## Computed band gaps of selected crystals that contain titanium

VASP 6.6.1 calculations at the G0W0@PBE level gave the band gaps of 12 crystals that contain titanium shown in the table. The geometries were taken from earlier relaxations with r2SCAN. Values of the mean atomic mass follow from the composition and were not obtained from the calculations.

```
crystal             band gap (eV)  mean atomic mass (u)
ZrTiCo2As2 (P-4m2)           1.31                 67.80
CaTiPb2O6 (P4mm)             1.41                 59.83
SrTiAl2O6 (I-42m)            2.90                 28.54
HfTiO4 (R-3m)                2.91                 48.39
ZrTi3O8 (P2/m)               3.32                 30.23
TiSi2GeO8 (P-1)              3.84                 25.39
Zr3TiO8 (Amm2)               4.33                 37.46
Ba2TiSnO6 (Fm-3m)            4.55                 53.72
RbKTiCl6 (F-43m)             4.71                 42.79
Zr2HfTiO8 (P2)               4.72                 44.73
HfTiO4 (P4/nbm)              4.75                 48.39
Rb2TiCl6 (Fm-3m)             4.80                 47.94
```

With 4.80 eV, Rb2TiCl6 has the largest band gap in the table, while ZrTiCo2As2 has the smallest, 1.31 eV. A clear trend of the band gap with the mean atomic mass is not found for these crystals.